Calculated change in volume per atom and distance to the site's neighbours of point defects in crystals that contain bismuth

Using PBE as implemented in CP2K, we computed the change in volume per atom and distance to the site's neighbours of 11 point defects in crystals that contain bismuth. The table below summarizes these values.

```json
[
  {"crystal": "La4BiSb3", "crystal structure": "Pm-3m", "defect": "S-doped, cell of 32 atoms", "change in volume (%)": -2.2, "mean distance to neighbours (Å)": 3.157},
  {"crystal": "Sr4Sn2BiSbP4", "crystal structure": "I4mm", "defect": "Ca-doped, cell of 24 atoms", "change in volume (%)": -1.2, "mean distance to neighbours (Å)": 3.122},
  {"crystal": "AlInBiAs", "crystal structure": "R3m", "defect": "14.3% Se", "change in volume (%)": -1.1, "mean distance to neighbours (Å)": 2.707},
  {"crystal": "Bi", "crystal structure": "R-3m", "defect": "6.25% Pb", "change in volume (%)": -0.8, "mean distance to neighbours (Å)": 3.120},
  {"crystal": "NbZn2BiN4", "crystal structure": "Pm", "defect": "Sn-doped, −0.75% biaxial strain in the (010) plane, cell of 32 atoms", "change in volume (%)": -0.8, "mean distance to neighbours (Å)": 2.274},
  {"crystal": "LuBi", "crystal structure": "rock salt", "defect": "6.25% Hf", "change in volume (%)": -0.7, "mean distance to neighbours (Å)": 3.052},
  {"crystal": "CsBi2", "crystal structure": "cubic Laves", "defect": "Sb-doped, cell of 24 atoms", "change in volume (%)": -0.5, "mean distance to neighbours (Å)": 3.465},
  {"crystal": "YPtBi", "crystal structure": "half-Heusler", "defect": "Ag-doped, cell of 24 atoms", "change in volume (%)": -0.4, "mean distance to neighbours (Å)": 2.979},
  {"crystal": "PtBi2", "crystal structure": "P31m", "defect": "16.7% Pb", "change in volume (%)": -0.4, "mean distance to neighbours (Å)": 2.832},
  {"crystal": "Bi2SeO2", "crystal structure": "I4/mmm", "defect": "Cl-doped, cell of 25 atoms", "change in volume (%)": 0.7, "mean distance to neighbours (Å)": 3.625},
  {"crystal": "Y2BiO2", "crystal structure": "I4/mmm", "defect": "25% S", "change in volume (%)": 10.2, "mean distance to neighbours (Å)": 2.502}
]
```

Sorting the crystals by distance to the site's neighbours brings no visible order to their change in volume per atom. The values of the distance to the site's neighbours span from 2.274 Å, found for Sn-doped NbZn2BiN4, to 3.625 Å, found for Cl-doped Bi2SeO2.